For 8 crystals that contain oxygen, we calculated the Poisson's ratio, shear modulus, bulk modulus and minimum optical phonon frequency with r2SCAN, using the unnamed code. The results are collected in the table below.

```json
[
  {"crystal": "LaTaO4", "structure": "P2/c", "Poisson's ratio": 0.3116, "shear modulus (GPa)": 63.1, "bulk modulus (GPa)": 146.57, "min. optical phonon at Γ (cm⁻¹)": 101.7},
  {"crystal": "Mg2SiGeO6", "structure": "R3", "Poisson's ratio": 0.2497, "shear modulus (GPa)": 119.7, "bulk modulus (GPa)": 199.24, "min. optical phonon at Γ (cm⁻¹)": 248.4},
  {"crystal": "IrO2", "structure": "rutile", "Poisson's ratio": 0.3392, "shear modulus (GPa)": 107.8, "bulk modulus (GPa)": 299.31, "min. optical phonon at Γ (cm⁻¹)": 179.6},
  {"crystal": "GeSnO4", "structure": "P2_1/c", "Poisson's ratio": 0.2779, "shear modulus (GPa)": 131.2, "bulk modulus (GPa)": 251.56, "min. optical phonon at Γ (cm⁻¹)": 138.1},
  {"crystal": "KLaTi2O6", "structure": "Fm-3m", "Poisson's ratio": 0.2507, "shear modulus (GPa)": 117.6, "bulk modulus (GPa)": 196.70, "min. optical phonon at Γ (cm⁻¹)": -143.1},
  {"crystal": "WMoO6", "structure": "Amm2", "Poisson's ratio": 0.3004, "shear modulus (GPa)": 59.8, "bulk modulus (GPa)": 129.80, "min. optical phonon at Γ (cm⁻¹)": 82.7},
  {"crystal": "TiGeO3", "structure": "cubic perovskite", "Poisson's ratio": 0.3003, "shear modulus (GPa)": 91.4, "bulk modulus (GPa)": 198.41, "min. optical phonon at Γ (cm⁻¹)": -255.8},
  {"crystal": "K4TaSbO6", "structure": "P3", "Poisson's ratio": 0.3574, "shear modulus (GPa)": 14.1, "bulk modulus (GPa)": 44.58, "min. optical phonon at Γ (cm⁻¹)": 60.7}
]
```

In general, the shear modulus is lower where the Poisson's ratio is higher, with some exceptions. IrO2 runs against this trend. Its Poisson's ratio is higher than that of WMoO6 (0.3392 against 0.3004), yet its shear modulus is higher (107.8 GPa against 59.8 GPa).

Where a phonon frequency in the table is negative, it should be read as an imaginary frequency. This means that the structure is not stable in the form considered.